For 13 antimony-doped crystals that contain sulfur the calculated substitution energy, maximum gap near the Fermi level and distance to the site's neighbours are given below. The calculations used PBE and were run in VASP.

```
crystal    crystal structure                             defect  substitution energy (eV)  max. gap near the Fermi level (eV)  mean distance to neighbours (Å)
Mg4Se3S                Pm-3m         Sb-doped, cell of 32 atoms                     3.453                               1.071                            2.906
Al2SeS                     –  Sb-doped, sheet, cell of 36 atoms                     2.837                               1.254                            2.714
WS2                        –  Sb-doped, sheet, cell of 36 atoms                     2.675                               1.548                            2.800
CdSO4                 Pmn2_1         Sb-doped, cell of 24 atoms                     2.516                               3.071                            2.527
MgPbSeS                  R3m         Sb-doped, cell of 28 atoms                     2.328                               0.564                            2.916
LaCuSO                P4/nmm         Sb-doped, cell of 32 atoms                     2.160                               1.379                            2.584
FeS2                    Pnnm         Sb-doped, cell of 24 atoms                     1.685                               0.286                            2.437
Ag4SeS                  Amm2         Sb-doped, cell of 24 atoms                     1.052                               0.288                            2.733
HfSnS4                  Imma         Sb-doped, cell of 24 atoms                     1.025                               0.663                            2.495
CdHgTeS                   P2         Sb-doped, cell of 24 atoms                     0.973                               0.365                            2.869
ZrSn2S6                    –  Sb-doped, sheet, cell of 27 atoms                     0.684                               0.471                            2.613
GeSn2Te2S               P3m1         Sb-doped, cell of 24 atoms                     0.577                               0.368                            3.034
S                     P3_221         Sb-doped, cell of 27 atoms                     0.461                               0.906                            2.466
```

Of all entries, Sb-doped GeSn2Te2S shows the largest distance to the site's neighbours (3.034 Å) and Sb-doped FeS2 the smallest (2.437 Å). Substitution energy and distance to the site's neighbours do not appear to be connected in any clear way here. The 4 crystals that contain selenium have a mean distance to the site's neighbours of 2.817 Å, the others one of 2.647 Å. Here the defects carry no charge, and the energies assume that atoms are exchanged with the pure elements.